This report covers 7 sheets that contain mercury. For each of them I calculated the energy above the bulk and density of states near the Fermi level with PBE+D3(BJ) in VASP 6.6.1, and the table gives the values.

\begin{tabular}{lrrr}
\hline
crystal & form & energy above the bulk (J/m²) & DOS within 0.2 eV of the Fermi level (states/eV per atom) \\
\hline
HgSnSe3 & 2 layers & 0.4 & 0.43 \\
HgSiSeC & 4 layers & 0.4 & 0.35 \\
HgSnTeSe & 2 layers & 0.4 & 0.16 \\
HgPBr & 2 layers & 0.4 & 0.16 \\
Hg2PBr & 2 layers & 0.3 & 0.12 \\
Hg2PI & 3 layers & 0.3 & 0.07 \\
Hg2AsI & single layer & 0.3 & 0.07 \\
\hline
\end{tabular}

As far as I can see, the energy above the bulk tends to follow the density of states near the Fermi level: where the density of states near the Fermi level is higher, the energy above the bulk is usually higher too. The 3 crystals that contain selenium have a mean density of states near the Fermi level of 0.31 states/eV per atom, while the others average 0.11 states/eV per atom.